Crystals of space group Pmmm that contain nitrogen compared by minimum direct gap, formation energy and lattice parameter a

The minimum direct gap, formation energy and lattice parameter a of 15 crystals of space group Pmmm that contain nitrogen were calculated with VASP 6.6.1 at the PBEsol level and are collected in the table.

```
crystal    minimum direct gap (eV)  formation energy (eV/atom)   a (Å)
Y3Sc4InN8                    0.173                     -1.6548  3.3008
YSc2AlN4                     0.233                     -1.7305  3.1370
Sc2GaInN4                    0.312                     -0.9799  3.1349
Y3ScIn2N6                    0.381                     -1.1949  3.3598
Sc3GaN4                      0.383                     -1.5692  3.1277
Y3ScAl2N6                    0.397                     -1.4247  3.2581
Sc3InN4                      0.635                     -1.4953  3.2036
YScAl2N4                     0.638                     -1.3546  3.1235
YSc2InN4                     0.674                     -1.4122  3.2765
Sc2AlGaN4                    0.708                     -1.3035  3.0620
Y3InN4                       0.722                     -1.3698  3.4132
YAl2InN4                     1.206                     -0.7789  3.1812
YAl3N4                       1.541                     -1.2558  2.9952
YAl2GaN4                     2.037                     -0.9646  3.0437
Al3InN4                      3.111                     -0.8588  2.9661
```

The minimum direct gap generally follows the formation energy: where one is higher, the other is usually larger. One exception is Sc2GaInN4, whose formation energy of -0.9799 eV/atom is higher than the -1.4122 eV/atom of YSc2InN4, whilst its minimum direct gap, 0.312 eV, is smaller than 0.674 eV. The formation energy ranges from -1.7305 eV/atom for YSc2AlN4 to -0.7789 eV/atom for YAl2InN4.

Calculations of this kind do not show whether all of these crystals can be made, and some exist only on paper.